A table of band gap, layer spacing and mean nearest-neighbour distance for sheets that contain silver

I calculated the band gap, layer spacing and mean nearest-neighbour distance of 10 sheets that contain silver with rev-vdW-DF2. The program used was VASP 6.6.1. The results are collected in the table.

```
crystal                       form  band gap (eV)  layer spacing (Å)  mean nearest-neighbour distance (Å)
AgPb4ClO4                 2 layers            2.5              6.287                                2.306
AgBiP2Se6                 2 layers            1.3              6.691                                2.350
Ag2IBr      turned 180°, I over Ag            1.2              7.081                                2.785
AgNO2                     2 layers            1.0              3.590                                1.472
CrAgP2Se6                 2 layers            0.7              6.688                                2.326
Ag2ReCl6                  2 layers            0.7              5.471                                2.414
AgF2                      2 layers            0.0              2.977                                2.077
Ga2AgSbS5                 2 layers            0.0             15.807                                2.407
AgBiPCl                   2 layers            0.0              7.462                                2.673
AlAgSb2Se5                2 layers            0.0             15.840                                2.729
```

In most cases, a larger mean nearest-neighbour distance goes with a larger layer spacing. The trend does not hold for Ag2IBr and Ga2AgSbS5. Ag2IBr has a mean nearest-neighbour distance of 2.785 Å, while Ga2AgSbS5 has 2.407 Å. However, Ag2IBr has a layer spacing of 7.081 Å, which is smaller than the 15.807 Å of Ga2AgSbS5. Ag2ReCl6 and AgBiP2Se6 are another exception. Ag2ReCl6 has the larger mean nearest-neighbour distance, with 2.414 Å against 2.350 Å. Still, its layer spacing of 5.471 Å is smaller than the 6.691 Å of AgBiP2Se6. The largest mean nearest-neighbour distance in the table belongs to Ag2IBr (2.785 Å). The smallest mean nearest-neighbour distance belongs to AgNO2 (1.472 Å). Ag2ReCl6 and Ga2AgSbS5 have nearly the same mean nearest-neighbour distance, 2.414 Å and 2.407 Å. Their layer spacing, however, is clearly different: 5.471 Å against 15.807 Å.